For 9 films with (11-20) faces that contain phosphorus, the electron affinity, ionisation energy and minimum direct gap were computed at the r2SCAN level with VASP. The results are collected in the table. All crystal structures had first been relaxed with LDA before the values were calculated.

<table>
<tr><th>crystal</th><th>crystal structure</th><th>film</th><th>electron affinity (eV)</th><th>ionisation energy (eV)</th><th>minimum direct gap (eV)</th></tr>
<tr><td>Ba2PCl(11-20)</td><td>R-3m</td><td>11.4 Å</td><td>2.00</td><td>3.01</td><td>1.047</td></tr>
<tr><td>NaSnP(11-20)</td><td>P6_3mc</td><td>3.8 Å</td><td>3.07</td><td>3.90</td><td>0.873</td></tr>
<tr><td>ZnCdPF(11-20)</td><td>P-6m2</td><td>8.1 Å</td><td>3.81</td><td>5.32</td><td>1.763</td></tr>
<tr><td>In3AsP2(11-20)</td><td>P3m1</td><td>8.3 Å</td><td>3.81</td><td>5.33</td><td>1.558</td></tr>
<tr><td>AlGa4As3P2(11-20)</td><td>R3m</td><td>7.8 Å</td><td>4.09</td><td>5.40</td><td>1.816</td></tr>
<tr><td>AlInAsP(11-20)</td><td>R3m</td><td>10.1 Å</td><td>4.28</td><td>5.41</td><td>1.612</td></tr>
<tr><td>Al2AsP(11-20)</td><td>P3m1</td><td>5.9 Å</td><td>4.41</td><td>5.81</td><td>1.704</td></tr>
<tr><td>Ga2In2As3P(11-20)</td><td>R3m</td><td>6.1 Å</td><td>4.71</td><td>5.22</td><td>0.797</td></tr>
<tr><td>B3SbAsP(11-20)</td><td>P3m1</td><td>6.8 Å</td><td>4.73</td><td>5.25</td><td>0.791</td></tr>
</table>

Where the minimum direct gap is larger, the ionisation energy is, as a rule, higher too. An exception is formed by Ba2PCl(11-20) and B3SbAsP(11-20): the minimum direct gap of Ba2PCl(11-20) (1.047 eV) is larger than that of B3SbAsP(11-20) (0.791 eV), yet its ionisation energy (3.01 eV) is lower than that of B3SbAsP(11-20) (5.25 eV).